### Volume per atom, density and density of states near the Fermi level across a set of crystals that contain silicon

The entries of the following table give the volume per atom, density and density of states near the Fermi level of 14 crystals that contain silicon, as computed with r2SCAN+SOC in the unnamed code. The column for the mean atomic mass requires no calculation, as its values are determined by the chemical formula alone.

```
crystal	structure	volume per atom (Å³)	density (g/cm³)	mean atomic mass (u)	DOS within 0.2 eV of the Fermi level (states/eV per atom)
BaSi2	P6/mmm	25.041	4.277	64.5	0.583
TiMoSi4	P4/mmm	13.662	5.189	42.7	0.309
HfTi2NiSi4	Pm	15.182	6.088	55.7	0.537
TiNbSi2Ge2	F222	15.139	6.256	57.0	0.268
TaSi2C3	P3m1	11.621	6.505	45.5	0.336
HfMo2SiC4	P3m1	12.906	7.181	55.8	0.203
Ta3SiGe4	P-43m	24.134	7.409	107.7	0.696
Lu2AlSi2	Immm	18.810	7.646	86.6	0.426
NbMoSi	Fmmm	15.299	7.849	72.3	0.796
RuSi	Pnma	13.430	7.985	64.6	0.646
W2MoSi6	C2/m	13.393	8.708	70.2	0.071
TaSi2	Cmcm	14.901	8.808	79.0	0.366
TaWSi2Ge2	Amm2	14.734	10.636	94.4	0.236
ZrHfTa2Si2	Fmm2	17.209	11.061	114.6	0.535
```

Among all entries, the highest density is found for ZrHfTa2Si2 and the lowest density for BaSi2, with values of 11.061 g/cm³ and 4.277 g/cm³ respectively. In these crystals, a higher mean atomic mass generally goes along with a higher density.

Comparing BaSi2 with TaSi2C3 shows a departure from the tendency: BaSi2 has the higher mean atomic mass (64.5 u versus 45.5 u) but the lower density (4.277 g/cm³ versus 6.505 g/cm³). Although the atoms of BaSi2 are heavier than those of TaSi2C3, BaSi2 is the less dense of the two. This is because its volume per atom is larger, 25.041 Å³ compared with 11.621 Å³, and density is mean atomic mass divided by volume per atom. Separating the table into the 3 crystals that contain titanium and the rest gives mean values of the density of 5.844 g/cm³ and 8.006 g/cm³ respectively.